# Outward shift of the neighbours and defect formation energy across point defects in crystals that contain indium

For 12 point defects in crystals that contain indium the outward shift of the neighbours and defect formation energy were computed with PBEsol, using VASP, and the results are listed below.

| crystal | crystal structure | defect | mean outward shift of neighbours (Å) | defect formation energy (eV) |
|---|---|---|---|---|
| GaIn4As5 | R3m | In vacancy (site 2 of 4), cell of 29 atoms | -0.42 | 3.1 |
| In4As3P | R3m | As vacancy (site 3 of 3), cell of 31 atoms | -0.20 | 2.3 |
| AlGaIn2S6 | R3 | Al-on-In antisite (site 2 of 2), cell of 30 atoms | -0.14 | -1.1 |
| ScInSi2O7 | C2 | O vacancy (site 1 of 4), cell of 32 atoms | -0.10 | 5.8 |
| In4SbAsP2 | Pm | P-on-As antisite, cell of 32 atoms | -0.06 | 0.0 |
| In2AsP | P-4m2 | As-on-In antisite, cell of 32 atoms | -0.02 | 1.7 |
| YIn2N3 | P-3m1 | N vacancy (next to 6 In), cell of 23 atoms | 0.00 | 1.6 |
| Ga2InN3 | P3m1 | N vacancy (site 2 of 6), cell of 35 atoms | 0.00 | 3.5 |
| Sc2InN3 | P2_1/m | In vacancy, cell of 23 atoms | 0.09 | 5.0 |
| ZnIn2S4 | – | Zn vacancy, sheet, cell of 27 atoms | 0.14 | 4.0 |
| GaInN2 | P3m1 | In-on-Ga antisite, cell of 36 atoms | 0.16 | 0.9 |
| GaIn4As2P3 | R3m | In-on-P antisite (site 1 of 3), cell of 30 atoms | 0.16 | 1.5 |

For these crystals, knowing the defect formation energy does not help much in guessing the outward shift of the neighbours.